## Computed distance to the site's neighbours and change in volume per atom across chlorine-doped crystals

The table below lists the distance to the site's neighbours and change in volume per atom of 8 chlorine-doped crystals, all calculated with MACE-MPA-0 in MACE.

```
crystal  crystal structure                                                                 defect  mean distance to neighbours (Å)  change in volume (%)
NaLaSeO                R3m                                             Cl-doped, cell of 52 atoms                             2.94                  -0.8
Cu2SiS3             Cmc2_1                                             Cl-doped, cell of 36 atoms                             2.74                   1.7
La2CuO4             I4/mmm                                             Cl-doped, cell of 35 atoms                             2.71                   2.7
Ta2O5                 Cmmm                                             Cl-doped, cell of 28 atoms                             2.46                   3.1
ZrO2                rutile                                             Cl-doped, cell of 24 atoms                             2.55                   3.2
MgZnO2                Amm2  Cl-doped, −0.5% biaxial strain in the (10-10) plane, cell of 32 atoms                             2.36                   3.3
Al2O3                  R-3                                             Cl-doped, cell of 40 atoms                             2.34                   3.8
GeSnO4                Cmmm                                             Cl-doped, cell of 24 atoms                             2.41                   6.4
```

The change in volume per atom spans from -0.8 % for Cl-doped NaLaSeO up to 6.4 % for Cl-doped GeSnO4. Where the distance to the site's neighbours is larger, the change in volume per atom is mostly smaller. For Cl-doped ZrO2 and Cl-doped Ta2O5 the tendency does not hold. With 2.55 Å, the distance to the site's neighbours of Cl-doped ZrO2 is larger than the 2.46 Å of Cl-doped Ta2O5, yet its change in volume per atom, 3.2 %, is larger than 3.1 %.